# Table of band gap, net spin moment per atom and density for crystals that contain chlorine

We calculated the band gap, net spin moment per atom and density of 7 crystals that contain chlorine with PBEsol, using VASP 6.6.1, and list them in the following table.

```json
[
  {"crystal": "Rb2CuCl4 (Cmce)", "band gap (eV)": 0.0, "net moment per atom (μB)": 0.13, "density (g/cm³)": 3.28},
  {"crystal": "KTiPCl (R3m)", "band gap (eV)": 0.0, "net moment per atom (μB)": 0.25, "density (g/cm³)": 2.92},
  {"crystal": "Fe2NClF2 (Pmmm)", "band gap (eV)": 0.0, "net moment per atom (μB)": 0.70, "density (g/cm³)": 4.72},
  {"crystal": "Gd2Bi4IClO8 (I4/mmm)", "band gap (eV)": 1.1, "net moment per atom (μB)": 0.88, "density (g/cm³)": 8.52},
  {"crystal": "NaLiMn2Cl6 (R3)", "band gap (eV)": 2.0, "net moment per atom (μB)": 1.00, "density (g/cm³)": 2.76},
  {"crystal": "LiMnCl3 (R-3)", "band gap (eV)": 1.9, "net moment per atom (μB)": 1.00, "density (g/cm³)": 2.83},
  {"crystal": "Eu4Cl5F3 (P-43m)", "band gap (eV)": 0.6, "net moment per atom (μB)": 2.33, "density (g/cm³)": 5.12}
]
```

In most cases, the larger the band gap, the larger the net spin moment per atom. Exceptions exist. One is NaLiMn2Cl6, whose band gap of 2.0 eV is larger than the 0.6 eV of Eu4Cl5F3, while its net spin moment per atom of 1.00 μB is smaller than the 2.33 μB of Eu4Cl5F3.